The table lists the maximum gap near the Fermi level, change in volume per atom and distance to the site's neighbours of 8 point defects in crystals that contain oxygen, all calculated with PBEsol in VASP 6.6.1.

```
crystal,crystal structure,defect,max. gap near the Fermi level (eV),change in volume (%),mean distance to neighbours (Å)
CO2,Ima2,4.17% P,3.018,4.230,1.86
MgZnO2,P3m1,"Li-doped, cell of 36 atoms",1.752,-0.798,1.98
Zn2Al3GaO8,R-3m,"In-doped, cell of 28 atoms",2.767,3.907,2.09
Mg2Zn2CdO5,Cm,25% Y,1.080,5.132,2.14
ScAl3O6,P-3m1,16.7% Sn,1.677,6.314,2.23
MgIn4CdO8,F-43m,6.25% H,1.919,0.923,2.25
Bi2SO2,I4/mmm,"Cl-doped, cell of 25 atoms",0.869,6.729,2.74
LaLuO3,Pnma,8.33% Cl,3.703,6.890,2.74
```

For the 3 crystals that contain zinc, the mean distance to the site's neighbours comes to 2.07 Å. The others average 2.36 Å. A larger change in volume per atom usually comes with a larger distance to the site's neighbours here, with some exceptions. Compare CO2 with 4.17% P and MgIn4CdO8 with 6.25% H. The change in volume per atom of CO2 with 4.17% P is larger (4.230 % against 0.923 %), but its distance to the site's neighbours is smaller (1.86 Å against 2.25 Å).